For 17 films with (110) faces, mean nearest-neighbour distance and surface energy were calculated with SevenNet-0, using SevenNet.

| crystal | crystal structure | film | mean nearest-neighbour distance (Å) | surface energy (J/m²) |
|---|---|---|---|---|
| AgPS3(110) | C2/m | 17.0 Å | 2.141 | 0.0 |
| K2SiF6(110) | Fm-3m | 5.8 Å | 1.936 | 0.2 |
| Mg2Sn(110) | antifluorite | 7.1 Å | 2.925 | 0.6 |
| Sc2Si2O7(110) | C2/m | 15.4 Å | 1.721 | 0.9 |
| ScAlCdAg(110) | F-43m | 9.4 Å | 2.891 | 0.9 |
| GaCo2Sn(110) | P4/mmm | 4.3 Å | 2.577 | 0.9 |
| CoRuSi2(110) | P4/mmm | 4.1 Å | 2.359 | 1.0 |
| TiNbRu2(110) | P4/mmm | 4.4 Å | 2.528 | 1.2 |
| NbAs(110) | I4_1md | 6.1 Å | 2.566 | 1.4 |
| MgSiO3(110) | Cmcm | 7.7 Å | 1.776 | 1.4 |
| GaFe3(110) | Fm-3m | 8.0 Å | 2.447 | 1.5 |
| MnFeB8(110) | P2/m | 10.0 Å | 1.759 | 1.6 |
| TiVSi4(110) | F222 | 8.1 Å | 2.504 | 1.9 |
| Al2CoRh(110) | P4/mmm | 8.3 Å | 2.461 | 2.0 |
| MnFe(110) | P4/mmm | 3.4 Å | 2.454 | 2.0 |
| MoB(110) | I4_1/amd | 5.5 Å | 2.076 | 2.3 |
| AlRu(110) | CsCl type | 12.6 Å | 2.542 | 2.4 |

The surface energy does not follow the mean nearest-neighbour distance in any clear way here. GaCo2Sn(110) and AlRu(110) have nearly the same mean nearest-neighbour distance, 2.577 Å and 2.542 Å, but their surface energy differs clearly: 0.9 J/m² against 2.4 J/m². The mean nearest-neighbour distance is largest for Mg2Sn(110), at 2.925 Å, and smallest for Sc2Si2O7(110), at 1.721 Å.